Calculated values (PBE, GPAW) of the Debye temperature, band gap and volume per atom are tabulated for 10 crystals that contain lead.

```
crystal           structure  elastic Debye temperature (K)  band gap (eV)  volume per atom (Å³)
SnPbO3     cubic perovskite                            416          1.154                13.935
Cs2GePbI6              P4/m                            117          1.010                47.133
SrPb3Te4              Pm-3m                            173          0.897                35.985
PbS               rock salt                            224          0.432                27.009
Ge3Pb                  Cmcm                            219          0.000                28.438
Li2TlPb             Heusler                            144          0.000                21.904
CdPb3Se4              Pm-3m                            198          0.000                28.430
Si6SnPb                 R3m                            356          0.000                24.296
MoPbO3     cubic perovskite                            333          0.000                12.971
Sc3PbSe4              Pm-3m                            277          0.000                22.966
```

As a rule, the Debye temperature falls as the volume per atom rises in this table. PbS and Li2TlPb run against this. PbS has the larger volume per atom (27.009 Å³ against 21.904 Å³), but its Debye temperature, 224 K, is higher than the 144 K of Li2TlPb.